**Notes on crystals of space group Cm: volumes per atom**

The table below covers 15 crystals of space group Cm. Its columns give the volumes per atom. None of these values was measured. They come from r2SCAN calculations in the unnamed code. Unlike the other columns, the mean atomic mass depends only on the formula.

| crystal | mean atomic mass (u) | volume per atom (Å³) |
|---|---|---|
| Si3GeC4 | 26 | 10.9 |
| Zr2Hf4C3N3 | 81 | 12.2 |
| Ga3InN4 | 48 | 12.4 |
| TiNb2VO8 | 34 | 12.7 |
| Al5Ni2Cu3 | 44 | 13.2 |
| MgCoHg2O4 | 69 | 14.1 |
| LaY3O6 | 50 | 14.3 |
| W2P3N | 79 | 14.6 |
| In5AsP2N2 | 74 | 21.6 |
| Al3Ga2InAsP5 | 47 | 21.7 |
| AlGa2InSbAs3 | 78 | 25.6 |
| In3Ag5S4 | 84 | 25.7 |
| Ga6Sb5P | 88 | 27.3 |
| In6SbAs4P | 95 | 29.0 |
| GaIn3Sb4 | 113 | 33.6 |

Compare the mean atomic mass with the volume per atom. On the whole, a higher mean atomic mass comes with a larger volume per atom. The tendency does not always hold. For Zr2Hf4C3N3 the mean atomic mass is 81 u, for Al3Ga2InAsP5 it is 47 u. The volume per atom of Zr2Hf4C3N3 is 12.2 Å³, which is smaller than the 21.7 Å³ of Al3Ga2InAsP5.

The mean atomic mass of W2P3N is 79 u, that of AlGa2InSbAs3 is 78 u. These are close. Yet the volume per atom is 14.6 Å³ for W2P3N and 25.6 Å³ for AlGa2InSbAs3. Among the crystals that contain antimony, 4 in all, the mean volume per atom is 28.9 Å³. Among the others it is 15.8 Å³.